The following table gives calculated outward shift of the neighbours, density of states near the Fermi level and maximum shift of a host atom for 11 point defects in crystals that contain aluminium. The calculations used PBEsol and were carried out with VASP.

```json
[
  {"crystal": "AlRu", "crystal structure": "R-3m", "defect": "Ru-on-Al antisite, −1.5% biaxial strain in the (111) plane, cell of 32 atoms", "mean outward shift of neighbours (Å)": -0.002, "DOS within 0.4 eV of the Fermi level (states/eV per atom)": 0.794, "max. shift of a host atom (Å)": 0.025},
  {"crystal": "Ti3Al8Mo", "crystal structure": "Imm2", "defect": "Al vacancy (site 1 of 8), cell of 23 atoms", "mean outward shift of neighbours (Å)": -0.051, "DOS within 0.4 eV of the Fermi level (states/eV per atom)": 0.538, "max. shift of a host atom (Å)": 0.097},
  {"crystal": "YAl3", "crystal structure": "P6_3/mmc", "defect": "Y vacancy, cell of 23 atoms", "mean outward shift of neighbours (Å)": -0.150, "DOS within 0.4 eV of the Fermi level (states/eV per atom)": 0.420, "max. shift of a host atom (Å)": 0.248},
  {"crystal": "Al6Ag", "crystal structure": "C2/m", "defect": "Ag-on-Al antisite (next to 3 Ag and 9 Al), cell of 28 atoms", "mean outward shift of neighbours (Å)": 0.001, "DOS within 0.4 eV of the Fermi level (states/eV per atom)": 0.410, "max. shift of a host atom (Å)": 0.065},
  {"crystal": "Al4CuRu", "crystal structure": "P4/mmm", "defect": "Ru-on-Al antisite, cell of 24 atoms", "mean outward shift of neighbours (Å)": -0.163, "DOS within 0.4 eV of the Fermi level (states/eV per atom)": 0.407, "max. shift of a host atom (Å)": 0.558},
  {"crystal": "TaNbAl12Mo2", "crystal structure": "Pmmm", "defect": "Al-on-Mo antisite, cell of 32 atoms", "mean outward shift of neighbours (Å)": 0.017, "DOS within 0.4 eV of the Fermi level (states/eV per atom)": 0.400, "max. shift of a host atom (Å)": 0.102},
  {"crystal": "Li5AlAgSn", "crystal structure": "R3m", "defect": "Ag-on-Sn antisite, cell of 32 atoms", "mean outward shift of neighbours (Å)": 0.001, "DOS within 0.4 eV of the Fermi level (states/eV per atom)": 0.343, "max. shift of a host atom (Å)": 0.079},
  {"crystal": "TiTa3Al2C2", "crystal structure": "P3m1", "defect": "Ti vacancy, cell of 31 atoms", "mean outward shift of neighbours (Å)": 0.058, "DOS within 0.4 eV of the Fermi level (states/eV per atom)": 0.338, "max. shift of a host atom (Å)": 0.068},
  {"crystal": "HfAl3", "crystal structure": "I4/mmm", "defect": "Hf vacancy, cell of 31 atoms", "mean outward shift of neighbours (Å)": -0.049, "DOS within 0.4 eV of the Fermi level (states/eV per atom)": 0.303, "max. shift of a host atom (Å)": 0.122},
  {"crystal": "AlGa4Sb3As2", "crystal structure": "R3m", "defect": "Ga vacancy (site 1 of 4), cell of 29 atoms", "mean outward shift of neighbours (Å)": -0.227, "DOS within 0.4 eV of the Fermi level (states/eV per atom)": 0.274, "max. shift of a host atom (Å)": 0.591},
  {"crystal": "Al3Ni2Cu", "crystal structure": "Cmmm", "defect": "Cu-on-Ni antisite, cell of 24 atoms", "mean outward shift of neighbours (Å)": 0.035, "DOS within 0.4 eV of the Fermi level (states/eV per atom)": 0.269, "max. shift of a host atom (Å)": 0.038}
]
```

Of the crystals listed, the Ru-on-Al antisite in AlRu has the highest density of states near the Fermi level (0.794 states/eV per atom) and the Cu-on-Ni antisite in Al3Ni2Cu the lowest (0.269 states/eV per atom). In this table, the outward shift of the neighbours and the density of states near the Fermi level show no clear relation.